The table lists volume per atom, maximum atomic spin moment and formation energy for 9 crystals of space group Cmc2_1, calculated with PBE+U in VASP 6.6.1. Mean atomic masses come from the formulas, not from the calculations.

| crystal | volume per atom (Å³) | max. spin moment of an atom (μB) | mean atomic mass (u) | formation energy (eV/atom) |
|---|---|---|---|---|
| CsCrFe4O7 | 13.2 | 4.16 | 40.02 | −1.70 |
| Na3Li5MnO6 | 12.1 | 2.97 | 16.97 | −1.86 |
| Cd2FePO6 | 13.0 | 4.23 | 40.76 | −1.93 |
| Rb2VAgO4 | 20.1 | 0.00 | 49.22 | −1.93 |
| Rb2VCuO4 | 18.4 | 0.00 | 43.68 | −1.99 |
| Ta2MnBi2O9 | 13.4 | 4.63 | 69.91 | −2.61 |
| Ca2VAsO6 | 13.6 | 1.86 | 30.20 | −2.66 |
| SrTa2Mn2O9 | 13.3 | 3.95 | 50.24 | −2.86 |
| BaNiF4 | 15.1 | 1.83 | 45.34 | −3.29 |

Crystals with a larger volume per atom mostly have a smaller maximum atomic spin moment. The trend fails for Ta2MnBi2O9 against Na3Li5MnO6. Volume per atom: 13.4 Å³ and 12.1 Å³. Maximum atomic spin moment: 4.63 μB and 2.97 μB. So Ta2MnBi2O9 has the larger volume per atom, yet its maximum atomic spin moment is larger.

These calculations do not show whether all of these crystals can be made. Some exist only on paper.